# Table of minimum direct gaps: crystals of space group P31m

We calculated the minimum direct gaps of 10 crystals of space group P31m with PBE, using GPAW 26.7.0. The results are collected in the table. We took the crystal structures from an earlier relaxation with PBEsol. The mean atomic mass in the table is not a result of the calculations. It follows directly from the formula.

| crystal | mean atomic mass (u) | minimum direct gap (eV) |
|---|---|---|
| Al5GaAs2N4 | 34 | 0.6 |
| Mg3Zn2CdTe6 | 90 | 1.4 |
| Y2Ga3InN6 | 49 | 1.3 |
| Zn6Te3SeS2 | 77 | 0.4 |
| Al3In3SbAs3P2 | 69 | 0.8 |
| AlGa5N6 | 38 | 2.4 |
| AlGa5As6 | 69 | 0.7 |
| AlGa5P6 | 47 | 1.6 |
| Cd3SeS2 | 80 | 0.9 |
| Pb3SeS2 | 127 | 1.2 |

For this set of crystals, the minimum direct gap and the mean atomic mass appear to vary independently of each other. The series AlGa5N6 2.4 eV, AlGa5P6 1.6 eV, AlGa5As6 0.7 eV replaces one element by the next heavier member of its group each time. The minimum direct gap drops with every replacement. The 3 crystals that contain arsenic have a mean minimum direct gap of 0.7 eV. For the others, the mean is 1.3 eV. The largest minimum direct gap in the table belongs to AlGa5N6, at 2.4 eV. The smallest belongs to Zn6Te3SeS2, at 0.4 eV.